# Crystals of space group Pnma: volumes per atom

With LDA in VASP 6.6.1, the volumes per atom were calculated for 14 crystals of space group Pnma. The table collects the results. Of the listed quantities, only the mean atomic mass is not a calculated result, since the formula fixes it.

```json
[
  {"crystal": "ZrSi", "volume per atom (Å³)": 17.043, "mean atomic mass (u)": 59.7},
  {"crystal": "PdSi", "volume per atom (Å³)": 14.337, "mean atomic mass (u)": 67.3},
  {"crystal": "GeTe", "volume per atom (Å³)": 25.861, "mean atomic mass (u)": 100.1},
  {"crystal": "ZrPtSi", "volume per atom (Å³)": 15.858, "mean atomic mass (u)": 104.8},
  {"crystal": "Cu2Ge", "volume per atom (Å³)": 12.563, "mean atomic mass (u)": 66.6},
  {"crystal": "MnCoSi", "volume per atom (Å³)": 10.853, "mean atomic mass (u)": 47.3},
  {"crystal": "ScCoSi", "volume per atom (Å³)": 13.818, "mean atomic mass (u)": 44.0},
  {"crystal": "CoP", "volume per atom (Å³)": 10.885, "mean atomic mass (u)": 45.0},
  {"crystal": "MnNiP", "volume per atom (Å³)": 10.523, "mean atomic mass (u)": 48.2},
  {"crystal": "CeRhAs", "volume per atom (Å³)": 18.831, "mean atomic mass (u)": 106.0},
  {"crystal": "CaCo2O4", "volume per atom (Å³)": 8.886, "mean atomic mass (u)": 31.7},
  {"crystal": "BaCl2", "volume per atom (Å³)": 26.918, "mean atomic mass (u)": 69.4},
  {"crystal": "NaNbO3", "volume per atom (Å³)": 11.325, "mean atomic mass (u)": 32.8},
  {"crystal": "TiCoSi", "volume per atom (Å³)": 12.373, "mean atomic mass (u)": 45.0}
]
```

At the top end of the volume per atom range stands BaCl2 with 26.918 Å³. The bottom end is CaCo2O4 with 8.886 Å³. On the whole, mean atomic mass follows volume per atom: where the volume per atom is larger, the mean atomic mass tends to be higher. For ScCoSi and MnNiP the tendency is reversed: volume per atom 13.818 Å³ against 10.523 Å³, mean atomic mass 44.0 u against 48.2 u, so ScCoSi has the larger volume per atom but the lower mean atomic mass.